Below are calculated values of mean nearest-neighbour distance and formation energy for 13 crystals that contain zirconium. The calculations used MACE-MPA-0 in MACE.

```
crystal          structure  mean nearest-neighbour distance (Å)  formation energy (eV/atom)
ZrV2           cubic Laves                                 2.75                       0.051
ZrTaSiC             P4/mmm                                 2.46                      -0.242
Sc3ZrHf2FeTe2         Amm2                                 2.82                      -0.576
ZrTiSi2                 Pm                                 2.53                      -0.833
ZrTe                  Pnma                                 2.89                      -0.899
Zr3O                P6_322                                 2.29                      -1.435
ZrHfN2                R-3m                                 2.26                      -1.794
Zr2Sn3O10             Cmmm                                 2.10                      -2.457
ZrTiZn2O6              R-3                                 1.99                      -2.573
Sr3ZrTiRuO9           P3m1                                 2.14                      -2.863
ZrTi3O8               P3m1                                 1.83                      -3.172
SrZrO3                R-3c                                 2.21                      -3.398
Zr3HfO8                 P1                                 2.10                      -3.555
```

Sorting by mean nearest-neighbour distance roughly sorts by formation energy in the same direction. The match is not exact. ZrTe has a larger mean nearest-neighbour distance than ZrTaSiC, at 2.89 Å against 2.46 Å. Yet its formation energy is lower, at -0.899 eV/atom against -0.242 eV/atom. SrZrO3 too goes against the tendency when set beside ZrTiZn2O6. It has the larger mean nearest-neighbour distance of the two, 2.21 Å compared with 1.99 Å for ZrTiZn2O6. Its formation energy, -3.398 eV/atom, is lower than the -2.573 eV/atom found for ZrTiZn2O6.